Using Quantum ESPRESSO at the PBEsol level, we computed the shear modulus, band gap and transverse speed of sound of 16 crystals of 5 elements. The table collects these results. Mind that the mean atomic mass was not calculated in the same sense as the other columns: it is fixed by the chemical formula.

\begin{tabular}{lrrrrr}
\hline
crystal & structure & shear modulus (GPa) & mean atomic mass (u) & band gap (eV) & transverse speed of sound (km/s) \\
\hline
MgZnAl2Ga2O8 & Imm2 & 88.9 & 29.36 & 3.5 & 4.3 \\
BaSrNbAlO6 & F-43m & 108.4 & 44.08 & 3.1 & 4.2 \\
BaSrZrTiO6 & F-43m & 99.7 & 46.00 & 2.4 & 4.2 \\
BaSrTiSnO6 & F-43m & 101.6 & 48.75 & 3.1 & 4.0 \\
ZrSiGeSnO8 & I-4m2 & 86.2 & 36.55 & 2.9 & 4.0 \\
BaSrHfTiO6 & F-43m & 106.0 & 54.73 & 2.5 & 3.9 \\
ZrHfSiGeO8 & I-4 & 99.7 & 41.54 & 4.3 & 3.8 \\
BaSr2Al3Si3H3 & R3 & 42.2 & 40.07 & 0.5 & 3.5 \\
BaSrNiMoO6 & F-43m & 76.1 & 47.56 & 0.6 & 3.4 \\
Ba2SrAl3Si3H3 & R3 & 41.5 & 44.21 & 0.6 & 3.3 \\
LaNbSiGeO8 & I-4m2 & 52.3 & 38.38 & 2.4 & 3.2 \\
Na2GaH4ClO4 & P4/nmm & 16.2 & 18.27 & 4.1 & 2.5 \\
Na2ScH4ClO4 & P4/nmm & 12.6 & 16.20 & 4.5 & 2.5 \\
Na2InH4ClO4 & P4/nmm & 12.6 & 22.02 & 3.4 & 2.1 \\
ZnCd3TeSe2S & Amm2 & 16.4 & 90.03 & 0.0 & 1.7 \\
Cs2AgBiI4Br2 & I4/mmm & 8.9 & 125.01 & 0.7 & 1.3 \\
\hline
\end{tabular}

No crystal in the table exceeds MgZnAl2Ga2O8 in transverse speed of sound (4.3 km/s), and none falls below Cs2AgBiI4Br2 (1.3 km/s). In most cases, the crystal with the higher shear modulus also has the higher transverse speed of sound.

The tendency does not hold for BaSrHfTiO6 and MgZnAl2Ga2O8. The shear modulus of BaSrHfTiO6 is higher, 106.0 GPa against 88.9 GPa, but its transverse speed of sound, 3.9 km/s, is lower than that of MgZnAl2Ga2O8, 4.3 km/s. Among the crystals that contain sodium, 3 in number, the transverse speed of sound averages 2.4 km/s. The other crystals average 3.4 km/s.